Calculated minimum optical phonon frequency, mean nearest-neighbour distance and Fermi velocity for crystals that contain niobium

The following table covers 6 crystals that contain niobium. It shows their calculated minimum optical phonon frequency, mean nearest-neighbour distance and Fermi velocity, obtained with optB86b-vdW in VASP 6.6.1.

| crystal | min. optical phonon at Γ (cm⁻¹) | mean nearest-neighbour distance (Å) | mean Fermi velocity (×10⁵ m/s) |
|---|---|---|---|
| NbGa2 (P6/mmm) | 76.67 | 2.6418 | 4.464 |
| NbTe2 (CdI2 type) | 108.54 | 2.8039 | 4.364 |
| NbPt2 (I4/mmm) | 109.59 | 2.7516 | 4.637 |
| NbB2 (P6/mmm) | 420.44 | 2.0089 | 8.009 |
| NbAu2 (P6/mmm) | 54.58 | 2.7070 | 6.028 |
| TaNbC2 (P4/mmm) | 177.30 | 2.2402 | 8.479 |

TaNbC2 has the highest Fermi velocity in the table, 8.479 ×10⁵ m/s. At the other end, NbTe2 has the lowest Fermi velocity, 4.364 ×10⁵ m/s. The mean nearest-neighbour distance and the Fermi velocity tend to move in opposite directions. A crystal with a larger mean nearest-neighbour distance usually has a lower Fermi velocity. NbPt2 and NbGa2 go against this tendency. NbPt2 has the larger mean nearest-neighbour distance of the two (2.7516 Å and 2.6418 Å), but its Fermi velocity of 4.637 ×10⁵ m/s is higher than that of NbGa2, which is 4.464 ×10⁵ m/s.